**Sheets that contain sulfur and their layer spacing, effective hole mass, mean nearest-neighbour distance and effective electron mass**

For 9 sheets that contain sulfur, the layer spacing, effective hole mass, mean nearest-neighbour distance and effective electron mass given below were obtained from PBE+D3(BJ) calculations carried out in GPAW.

```
crystal	form	layer spacing (Å)	hole mass (mₑ)	mean nearest-neighbour distance (Å)	electron mass (mₑ)
Sn3Se4S2	2 layers	5.9830	0.417	2.65	0.3
In4TeSe2S	2 layers	8.4024	2.220	2.64	0.2
In8Se5S3	2 layers	8.2508	4.350	2.59	0.2
SnS2	4 layers	5.8432	2.014	2.58	0.4
Ga2SeS	4 layers	7.8008	2.579	2.42	0.2
MoS2	3 layers	6.0162	0.758	2.40	0.7
PtS2	2 layers	4.7864	0.486	2.39	0.4
Ga4SeS3	3 layers	7.7831	3.112	2.38	0.2
ZnPS3	3 layers	6.3967	0.466	2.14	0.2
```

No crystal in the table exceeds the effective hole mass of In8Se5S3 (4.350 mₑ), and none falls below that of Sn3Se4S2 (0.417 mₑ). Effective hole mass and layer spacing are positively correlated in this set: crystals whose effective hole mass is larger mostly have a larger layer spacing.

One exception concerns SnS2 and ZnPS3. The effective hole mass is larger for SnS2 (2.014 mₑ) than for ZnPS3 (0.466 mₑ), whereas the layer spacing is smaller for SnS2 (5.8432 Å) than for ZnPS3 (6.3967 Å). The 5 crystals that contain selenium have a mean effective hole mass of 2.536 mₑ, compared with 0.931 mₑ for the others.